**Band gaps of crystals of space group P2/m**

The calculations cover 10 crystals of space group P2/m. They were run with WC in GPAW. The table collects the resulting band gaps. The crystal structures were relaxed beforehand with PBE. Note the difference in origin: the mean atomic mass is set by the formula, while the other values are calculated.

```
crystal     mean atomic mass (u)  band gap (eV)
Hf2TiVO8                   48.65          0.000
Li2ScNbS4                  35.00          0.000
ZnHgPb6Se8                133.81          0.676
Nb2Mo2CN3                  53.97          0.000
HfSi2GeO8                  36.27          1.839
Al5Cd                      41.22          0.000
Li2ScTaS4                  46.00          0.000
ZnCdPb6Se8                128.30          0.354
ZnCo3F8                    32.85          0.377
NaLiIr2O4                  59.80          1.265
```

Split the table into two groups. The 3 crystals that contain oxygen average 1.035 eV in band gap. The rest average 0.201 eV. Compare the mean atomic mass with the band gap. No clear pattern connects the two in this table.